The following table gives calculated band gap, electron affinity and ionisation energy for 10 films with (100) faces that contain oxygen. The calculations used PBE+D3(BJ) and were carried out with CP2K 2026.2. All calculations start from structures previously relaxed with PBEsol.

| crystal | crystal structure | film | band gap (eV) | electron affinity (eV) | ionisation energy (eV) |
|---|---|---|---|---|---|
| GeO2(100) | rutile | 13.3 Å | 2.0 | 6.31 | 8.26 |
| Al2O3(100) | C2/m | 17.2 Å | 4.5 | 2.57 | 7.04 |
| KLaC2O6(100) | Pmn2_1 | 10.2 Å | 3.5 | 2.27 | 5.76 |
| Bi2SeO2(100) | I4/mmm | 3.9 Å | 1.6 | 3.39 | 4.95 |
| Mg2Sn3O8(100) | C2/m | 4.9 Å | 2.7 | 3.32 | 6.05 |
| AlInO3(100) | C2/m | 18.9 Å | 2.5 | 4.16 | 6.69 |
| K2HgO2(100) | I4/mmm | 3.9 Å | 1.8 | 0.91 | 2.74 |
| MgZn5O6(100) | C2 | 4.8 Å | 1.9 | 4.13 | 5.99 |
| SnSiO4(100) | I-4 | 5.3 Å | 2.4 | 5.33 | 7.75 |
| SiGeO4(100) | Pmn2_1 | 8.3 Å | 1.1 | 5.80 | 6.87 |

The ionisation energy ranges from 2.74 eV for K2HgO2(100) to 8.26 eV for GeO2(100). A larger electron affinity goes, for most of the crystals, with a higher ionisation energy. One case that departs from this is MgZn5O6(100), whose electron affinity of 4.13 eV exceeds the 2.57 eV of Al2O3(100), while its ionisation energy of 5.99 eV is lower than the 7.04 eV of Al2O3(100).